The values in the table are computed ones: the mean nearest-neighbour distance and formation energy of 9 crystals of space group P-6, from PBE runs in VASP.

| crystal | mean nearest-neighbour distance (Å) | formation energy (eV/atom) |
|---|---|---|
| Hf3Rh3Si2Ge | 2.5800 | -0.9887 |
| CaCdGeSe3 | 2.7088 | -0.6493 |
| Pd4SiGe | 2.5178 | -0.6212 |
| CaZnGeSe3 | 2.6823 | -0.6122 |
| CaHgGeSe3 | 2.6464 | -0.5798 |
| TaNbP2 | 2.4475 | -0.4409 |
| Ta2NbC3 | 2.1696 | -0.1294 |
| WMoN2 | 2.0383 | -0.1232 |
| Mn6AlBSb | 2.2966 | -0.0391 |

Sorted from the largest mean nearest-neighbour distance to the smallest mean nearest-neighbour distance, the list starts with CaCdGeSe3 at 2.7088 Å and ends with WMoN2 at 2.0383 Å. Most crystals with a higher formation energy show a smaller mean nearest-neighbour distance, but this holds as a tendency rather than a rule. Compare CaZnGeSe3 with Hf3Rh3Si2Ge. Although CaZnGeSe3 has a higher formation energy (-0.6122 eV/atom versus -0.9887 eV/atom), its mean nearest-neighbour distance is larger (2.6823 Å versus 2.5800 Å). Not every group series gives a simple trend. In CaZnGeSe3 2.6823 Å, CaCdGeSe3 2.7088 Å, CaHgGeSe3 2.6464 Å one element moves down its group, but the mean nearest-neighbour distance changes direction along the way.